The maximum atomic spin moment, density and volume per atom given here for 6 crystals of four elements were calculated, with r2SCAN as the method and the unnamed code as the code.

```
crystal,structure,max. spin moment of an atom (μB),density (g/cm³),volume per atom (Å³)
Cs2NaCoF6,R-3m,3.12,4.53,16.923
Ba2TiRuO6,Fm-3m,1.13,6.76,12.771
K2HfRuO6,Fm-3m,1.17,5.94,12.686
Sr2LaRuO6,R-3,1.65,5.74,14.780
Ca2LiRuO6,I4/m,0.63,4.30,10.983
GaCu4AsO8,I-4m2,0.67,5.73,10.907
```

In this table, the maximum atomic spin moment and the density show no clear relation.